Calculated ionisation energy, band gap and electron affinity of films that contain tellurium

For 13 films that contain tellurium, we calculated the ionisation energy, band gap and electron affinity with LDA, using SIESTA, and the results are collected in the table below. The calculations start from structures that had already been relaxed with PBEsol.

```
crystal,crystal structure,film,ionisation energy (eV),band gap (eV),electron affinity (eV)
PdPtTe2(11-20),R3m,4.0 Å,5.4,0.3,5.2
PdPtTe4(010),P2_1/c,6.8 Å,5.0,0.2,4.8
BeTe(110),zinc blende,6.0 Å,5.7,1.1,4.6
Ge3TeSeS(010),Cm,5.9 Å,5.0,0.6,4.4
Na2CdSnTe4(100),I-42m,4.1 Å,5.5,1.2,4.3
Hg3Te2Se(11-20),P3m1,6.8 Å,5.2,1.1,4.1
Al2TeC(11-20),R3m,9.0 Å,4.4,0.4,4.0
RbHfAgTe3(010),P2_1/m,4.2 Å,5.3,1.3,4.0
PbTe(001),rock salt,9.6 Å,4.7,0.8,3.9
Zn2TeS(11-20),R3m,6.1 Å,5.7,1.8,3.9
Pb5Te2S3(11-20),R-3m,8.6 Å,4.8,1.0,3.8
Cd3HgTe4(010),Cm,6.9 Å,5.5,1.8,3.7
MgTe(11-20),wurtzite,6.8 Å,5.9,2.7,3.2
```

In general, the ionisation energy is higher where the band gap is larger, although the trend is not strict. The trend does not hold for Pb5Te2S3(11-20) and PdPtTe2(11-20). Although the band gap of Pb5Te2S3(11-20), 1.0 eV, is larger than that of PdPtTe2(11-20), 0.3 eV, its ionisation energy is lower, at 4.8 eV against 5.4 eV.